A comparison of work function and density of states near the Fermi level among films that contain palladium

This screening covered 9 films that contain palladium. Their work function and density of states near the Fermi level were computed with r2SCAN in VASP and are collected in the table. All calculations start from structures previously relaxed with PBEsol.

```
crystal        crystal structure    film  work function (eV)  DOS within 0.2 eV of the Fermi level (states/eV per atom)
NiPdSi2(001)                P2_1   9.3 Å                 4.5                                                       0.30
CoPdO2(11-20)               R-3m   7.0 Å                 4.7                                                       0.31
PdPtSi(100)                I-4m2  10.1 Å                 5.1                                                       0.33
MnPdGe(10-10)              P-62m  16.3 Å                 4.5                                                       0.36
PdPtSi2(010)              Pmc2_1  18.0 Å                 4.8                                                       0.40
SrPd2Ge2(100)             I4/mmm   8.7 Å                 3.8                                                       0.54
SrPdAs(11-20)           P6_3/mmc   8.5 Å                 3.7                                                       0.78
CoPd(001)                   C2/m   8.7 Å                 4.6                                                       0.79
PdIr(11-20)                 R-3m   5.4 Å                 5.1                                                       1.44
```

We see no consistent pattern linking work function to density of states near the Fermi level among these crystals. At the two ends of the density of states near the Fermi level range stand PdIr(11-20), at the top with 1.44 states/eV per atom, and NiPdSi2(001), at the bottom with 0.30 states/eV per atom.